**Crystals of space group P-4m2: computed effective hole mass and minimum direct gap**

The table below covers 11 crystals of space group P-4m2. Its columns give the effective hole mass and minimum direct gap. None of these values was measured. They come from r2SCAN calculations in VASP. The mean atomic mass is not a calculated result. It follows from the formula.

| crystal | hole mass (mₑ) | mean atomic mass (u) | minimum direct gap (eV) |
|---|---|---|---|
| ZnBeS2 | 0.5 | 34.6 | 3.65 |
| Ca4Te3Se | 1.5 | 77.8 | 3.08 |
| KMgScN2 | 1.7 | 27.3 | 2.76 |
| Be4Te3Se | 0.3 | 62.2 | 2.30 |
| ZnPbS2 | 0.6 | 84.2 | 1.94 |
| TaBiO4 | 0.8 | 75.7 | 1.64 |
| InBN2 | 0.3 | 38.4 | 1.12 |
| Cd2TeSe | 0.2 | 107.8 | 0.91 |
| Al2GaInSb4 | 0.1 | 90.7 | 0.84 |
| Zr3HfSe8 | 0.3 | 90.3 | 0.72 |
| Al2BiAs | 0.1 | 84.5 | 0.57 |

Compare the minimum direct gap with the effective hole mass. On the whole, a larger minimum direct gap comes with a larger effective hole mass. ZnBeS2 and KMgScN2 break the pattern. ZnBeS2 has the larger minimum direct gap, at 3.65 eV against 2.76 eV. Its effective hole mass, 0.5 mₑ, is smaller than the 1.7 mₑ of KMgScN2.